### Crystals of space group P4/mmm: elastic constant C33 and elastic constant C13

This table holds calculated elastic constant C33 and elastic constant C13 for 6 crystals of space group P4/mmm. The method is vdW-DF-C09, and the program is SIESTA.

| crystal | C33 (GPa) | C13 (GPa) |
|---|---|---|
| Ni2CN | 369 | 228.46 |
| HfTiPb2O6 | 332 | 107.76 |
| YH2F | 224 | 6.58 |
| Ca2SO | 166 | 26.29 |
| AgAu | 166 | 128.27 |
| RbTlH2 | 69 | 1.25 |

By and large, the crystals with the higher elastic constant C33 are also those with the higher elastic constant C13. Compare YH2F with AgAu. With 224 GPa, YH2F has the higher elastic constant C33 (against 166 GPa), yet its elastic constant C13 of 6.58 GPa is lower than the 128.27 GPa of AgAu.